## Overview of crystals that contain phosphorus with calculated band gap, effective hole mass and effective electron mass

The values in this table come from rev-vdW-DF2 calculations in CP2K 2026.2 and cover the band gap, effective hole mass and effective electron mass of 6 crystals that contain phosphorus. A relaxation with PBE+D3(BJ) precedes these calculations and supplies the crystal structures. The mean atomic mass in the table follows from the formula and is not a calculated result.

\begin{tabular}{lrrrrr}
\hline
crystal & structure & band gap (eV) & hole mass (mₑ) & electron mass (mₑ) & mean atomic mass (u) \\
\hline
Zn2PI & R3m & 0.8 & 0.216 & 0.149 & 72.16 \\
AlB7P8 & P-6m2 & 0.6 & 0.463 & 0.381 & 21.90 \\
Al2PBrCl2 & P2/m & 1.9 & 1.229 & 0.542 & 39.29 \\
Lu2PBrCl2 & P2/m & 1.7 & 2.219 & 0.824 & 88.62 \\
Pd3P2S8 & P-3m1 & 1.4 & 1.199 & 1.040 & 49.05 \\
AsPO4 & Pnma & 4.6 & 3.003 & 1.195 & 28.32 \\
\hline
\end{tabular}

The largest band gap belongs to AsPO4 (4.6 eV), the smallest to AlB7P8 (0.6 eV). Where the band gap is larger, the effective hole mass is mostly larger too. The tendency does not hold between Zn2PI and AlB7P8: the band gap is 0.8 eV for Zn2PI and 0.6 eV for AlB7P8, but the effective hole mass is 0.216 mₑ for Zn2PI and 0.463 mₑ for AlB7P8, so Zn2PI has the smaller effective hole mass.